The table below lists the elastic constant C33 and elastic constant C44 of 15 crystals that contain carbon, all calculated with GFN1-xTB in tblite.

```
crystal            C33 (GPa)  C44 (GPa)
SiC4 (R-3m)            830.7      214.3
Ti3CN2 (P-3m1)         402.9      108.3
Si5SnC6 (R3)           435.6       95.5
SiC (P-6m2)            447.4       94.7
Si4PbC5 (R3m)          398.6       91.3
Si2SnC5 (P3m1)         476.6       74.7
NbSi5C6 (P3m1)         368.2       72.9
Si5Ge2SnC4 (P3m1)      266.6       39.8
Ge3C (P6_3mc)          201.3       36.3
Ge3C (P-3m1)           203.7       35.3
Si3Ge3PbC (P3m1)       157.1       27.4
Ge5Sn2C (R3m)          121.8       23.3
HfSi4C5 (P3m1)         343.4        6.7
HfSi3C4 (P3m1)         323.2        3.4
NaCdC12 (P6/mmm)        29.8        2.0
```

Taken as a whole, the entries with a higher elastic constant C44 also show a higher elastic constant C33 in most cases. Ge3C (P6_3mc) and HfSi4C5 run counter to this tendency. Ge3C (P6_3mc) has the higher elastic constant C44 of the two, 36.3 GPa against 6.7 GPa, but a lower elastic constant C33, 201.3 GPa against 343.4 GPa.